Computed band gap, minimum optical phonon frequency and maximum zone-centre phonon frequency without LO shift of crystals that contain gallium

Below are 9 crystals that contain gallium with their band gap, minimum optical phonon frequency and maximum zone-centre phonon frequency without LO shift. Each value was calculated in the unnamed code with PBE.

| crystal | band gap (eV) | min. optical phonon at Γ (cm⁻¹) | max. phonon at Γ, no LO shift (cm⁻¹) |
|---|---|---|---|
| GaIn2Sb2P (Cm) | 0.000 | 45.09 | 315.92 |
| GaIn2As2P (Imm2) | 0.000 | 52.46 | 306.59 |
| GaIn2Sb3 (Cm) | 0.000 | 29.56 | 193.82 |
| Sc3GaN4 (P4/mmm) | 0.280 | -60.28 | 658.75 |
| Sc4AlGaN6 (C2) | 0.782 | 138.88 | 650.17 |
| Zn6Al3GaO12 (Cm) | 1.475 | 60.67 | 742.24 |
| GaN (wurtzite) | 1.710 | 136.24 | 656.43 |
| Ga2CdS4 (I-4) | 2.088 | 79.16 | 340.69 |
| AlGa2InO6 (R3) | 2.431 | 140.49 | 648.97 |

A similar minimum optical phonon frequency does not mean a similar band gap. Sc4AlGaN6 and AlGa2InO6 have 138.88 cm⁻¹ and 140.49 cm⁻¹, but 0.782 eV and 2.431 eV. Crystals with a higher minimum optical phonon frequency mostly have a larger band gap as well. There are exceptions. The trend does not hold for GaIn2Sb2P and Sc3GaN4. Minimum optical phonon frequency: 45.09 cm⁻¹ for GaIn2Sb2P, -60.28 cm⁻¹ for Sc3GaN4. Band gap: 0.000 eV for GaIn2Sb2P, 0.280 eV for Sc3GaN4. So GaIn2Sb2P has the higher minimum optical phonon frequency, but its band gap is smaller. Sc4AlGaN6 and Ga2CdS4 are another exception. Sc4AlGaN6 has the higher minimum optical phonon frequency (138.88 cm⁻¹ against 79.16 cm⁻¹), but its band gap is smaller: 0.782 eV against 2.088 eV. The 3 crystals that contain aluminium have a mean band gap of 1.563 eV. The others have a mean of 0.680 eV.

In the phonon table, imaginary frequencies have a minus sign. Any structure with such a frequency is not stable in this form.